Minimum optical phonon frequency and elastic constant C33 of crystals of two elements, calculated values

The table lists 10 crystals of two elements. For each, the minimum optical phonon frequency and elastic constant C33 come from PET-OMAD-S calculations run in UPET 0.3.1.

| crystal | structure | min. optical phonon at Γ (cm⁻¹) | C33 (GPa) |
|---|---|---|---|
| NbC | WC type | 439.98 | 602.8 |
| YSi2 | P6/mmm | 173.99 | 135.7 |
| Sr2Bi | I4/mmm | 47.17 | 71.2 |
| Li3Al2 | R-3m | 212.07 | 83.6 |
| Si7Sn3 | I-4m2 | 35.87 | 99.8 |
| Ge7Pb3 | R3m | 21.45 | 86.0 |
| InF3 | R-3c | 102.93 | 58.8 |
| NaSn | P4/mmm | 111.10 | 34.0 |
| ZrAu2 | I4/mmm | 109.19 | 267.0 |
| GaAs | wurtzite | 51.68 | 142.7 |

The minimum optical phonon frequency is highest for NbC (439.98 cm⁻¹) and lowest for Ge7Pb3 (21.45 cm⁻¹). Sorting by elastic constant C33 does not sort the minimum optical phonon frequency in any recognizable way.